**Mean nearest-neighbour distance and density for crystals of three elements**

For 19 crystals of three elements we calculated the mean nearest-neighbour distance and density with SevenNet-l3i5+D3(BJ) in SevenNet. The values are set out in the following table. Unlike the other columns, the mean atomic mass is fixed by the formula and not calculated.

```
crystal	mean atomic mass (u)	mean nearest-neighbour distance (Å)	density (g/cm³)
SiSbS3 (R-3)	49.20	2.2617	3.7
ZrSn3Se8 (P-3m1)	89.93	2.7131	5.8
Cs3CdCl5 (I4/mcm)	76.49	2.9275	3.6
SrCO3 (R-3c)	29.53	1.5436	3.4
PbTiO3 (cubic perovskite)	60.61	2.1357	8.2
LiGaSe2 (Pna2_1)	58.65	2.4332	4.3
Ga4Se3S (Cm)	68.48	2.4196	4.8
GaAlN2 (Cm)	31.18	1.9046	4.7
CsSrCl3 (Cmcm)	65.38	3.0007	3.2
Si2GeN4 (Cc)	26.40	1.7521	4.3
AlAsO3 (R3m)	29.98	1.8514	4.4
Sb2CO5 (Imm2)	41.94	1.7115	5.5
WMoS4 (P-6m2)	68.01	2.4064	6.5
YAl2N3 (P2_1/m)	30.82	2.0191	4.8
GaNO4 (I-4)	24.62	1.4677	3.7
Ta3NbO10 (Pm)	56.84	1.9069	6.7
Hf3SnS8 (P-3m1)	75.89	2.5473	5.8
Al2GaN3 (Immm)	27.62	2.0104	5.3
MgZnO2 (P-4m2)	30.42	1.9786	4.2
```

The mean nearest-neighbour distance ranges from 1.4677 Å for GaNO4 to 3.0007 Å for CsSrCl3. The data suggest that the mean atomic mass is generally higher for crystals with a larger mean nearest-neighbour distance. Compare Al2GaN3 with Sb2CO5: mean nearest-neighbour distance 2.0104 Å against 1.7115 Å, mean atomic mass 27.62 u against 41.94 u. Here the larger mean nearest-neighbour distance comes with a lower mean atomic mass, contrary to the tendency.